The entries in the table are the mean nearest-neighbour distance, electron affinity, band gap and ionisation energy of 8 films that contain magnesium, computed with PBE in VASP.

```
crystal,crystal structure,film,mean nearest-neighbour distance (Å),electron affinity (eV),band gap (eV),ionisation energy (eV)
MgF2(101),rutile,5.2 Å,1.9397,2.50,5.931,8.433
MgCdS2(11-20),P3m1,4.1 Å,2.4088,3.52,2.917,6.440
MgC2(001),I4/mmm,8.4 Å,1.5728,4.12,2.696,6.811
MgZnSeS(11-20),R3m,6.0 Å,2.3766,3.52,2.461,5.978
CaMgC4(010),Cm,5.5 Å,1.5995,3.41,2.461,5.874
MgTe(10-10),–,"12 Å, Te at the surface",2.7616,3.40,2.415,5.813
Mg5Te2S3(100),I-4m2,8.6 Å,2.5185,3.29,2.138,5.428
MgAl2C2(10-11),P-3m1,10.5 Å,2.0840,2.02,1.584,3.606
```

Of the crystals listed, MgF2(101) has the highest ionisation energy, 8.433 eV, and MgAl2C2(10-11) the lowest, 3.606 eV. Crystals with a higher ionisation energy tend to have a larger band gap as well, although the trend is not without exceptions. MgC2(001) and MgCdS2(11-20) go against this trend. MgC2(001) has the higher ionisation energy of the two (6.811 eV against 6.440 eV), yet its band gap, 2.696 eV, is smaller than that of MgCdS2(11-20), 2.917 eV.